The density and volume per atom of crystals that contain cobalt

Listed below are 9 crystals that contain cobalt together with their density and volume per atom, as calculated in UPET at the PET-MAD-S 1.6 level. The mean atomic mass in the table is not a calculated result. It follows directly from the chemical formula.

```
crystal	structure	density (g/cm³)	mean atomic mass (u)	volume per atom (Å³)
CoW2B2	Immm	14.6	90	10.191
Sc3CoC4	Immm	4.6	30	11.012
Co2PdPbO4	P2/m	9.0	62	11.379
TiVCo2Si2	Pmn2_1	6.2	45	12.223
CoIrSiGe	P2_1	11.3	88	12.909
CoNi2RuSi8	R3m	5.2	42	13.332
Co2BrN	P-4m2	6.3	53	13.884
Ti3CoPd2Ge3	Amm2	7.9	70	14.844
CoSb3	Im-3	7.6	106	23.245
```

As a general trend, a crystal with a higher density tends to have a higher mean atomic mass too. The trend does not hold for Co2PdPbO4 and CoSb3. Although the density of Co2PdPbO4 is higher (9.0 g/cm³ against 7.6 g/cm³), its mean atomic mass of 62 u is lower than the 106 u of CoSb3. It may seem odd that CoSb3, with the heavier atoms, is less dense than Co2PdPbO4. The explanation is simply that its atoms take up more room (23.245 Å³ against 11.379 Å³), and density is mean atomic mass over volume per atom. The density ranges from 4.6 g/cm³ for Sc3CoC4 up to 14.6 g/cm³ for CoW2B2.